### Calculated outward shift of the neighbours and maximum shift of a host atom for selenium vacancies

Below, the outward shift of the neighbours and maximum shift of a host atom of 18 selenium vacancies are shown. These values were obtained from PBEsol calculations in GPAW.

```
crystal     crystal structure                                                defect  mean outward shift of neighbours (Å)  max. shift of a host atom (Å)
HfSeS                       –     Se vacancy (site 1 of 3), sheet, cell of 26 atoms                                 0.306                           0.32
Ge2Se3S                     –     Se vacancy (site 3 of 3), sheet, cell of 35 atoms                                 0.273                           0.28
Rb2Li2SeS              P2_1/m                          Se vacancy, cell of 23 atoms                                 0.022                           0.06
PbSe                rock salt                          Se vacancy, cell of 31 atoms                                 0.001                           0.00
GeSnSeS                   R3m                          Se vacancy, cell of 27 atoms                                -0.019                           0.42
Pb4TeSeS2                C2/m                          Se vacancy, cell of 31 atoms                                -0.055                           0.13
GeSb2Te3Se                  –                   Se vacancy, sheet, cell of 27 atoms                                -0.066                           0.19
Mg4TeSeS2                Cmmm                          Se vacancy, cell of 31 atoms                                -0.128                           0.14
TeSe5                      P1            Se vacancy (site 5 of 5), cell of 29 atoms                                -0.166                           0.23
BeSe              zinc blende                          Se vacancy, cell of 53 atoms                                -0.167                           0.17
Ge2SnTe2Se               P3m1                          Se vacancy, cell of 23 atoms                                -0.226                           0.40
Zn2HgSeS2                P3m1  Se vacancy (next to 1 Hg and 3 Zn), cell of 35 atoms                                -0.227                           1.50
Zn3BeSeS3                 R3m                          Se vacancy, cell of 31 atoms                                -0.260                           0.51
As2Se3                      –     Se vacancy (site 1 of 2), sheet, cell of 29 atoms                                -0.272                           0.88
Al2SeS                      –                   Se vacancy, sheet, cell of 35 atoms                                -0.282                           0.35
Zn2SeS                   P3m1            Se vacancy (site 2 of 3), cell of 35 atoms                                -0.330                           0.50
MnZnSe2                   R3m  Se vacancy (next to 3 Mn and 1 Zn), cell of 27 atoms                                -0.497                           0.80
Al2GaInSe6                 Pm            Se vacancy (site 2 of 6), cell of 29 atoms                                -0.498                           0.60
```

- The maximum shift of a host atom ranges from 0.00 Å for the Se vacancy in PbSe to 1.50 Å for the Se vacancy in Zn2HgSeS2.
- In most cases, a larger outward shift of the neighbours goes with a smaller maximum shift of a host atom. Exceptions may occur.
- Against this tendency, the maximum shift of a host atom of the Se vacancy in HfSeS (0.32 Å) is larger than that of the Se vacancy in Pb4TeSeS2 (0.13 Å), although the Se vacancy in HfSeS has a larger outward shift of the neighbours (0.306 Å against -0.055 Å).
- If only the 4 crystals that contain zinc are taken, the mean maximum shift of a host atom is 0.83 Å. For the others, the mean is 0.30 Å.
- The outward shift of the neighbours is almost equal for the Se vacancy in Ge2SnTe2Se (-0.226 Å) and the Se vacancy in Zn2HgSeS2 (-0.227 Å). The maximum shift of a host atom, however, is 0.40 Å for the Se vacancy in Ge2SnTe2Se and 1.50 Å for the Se vacancy in Zn2HgSeS2.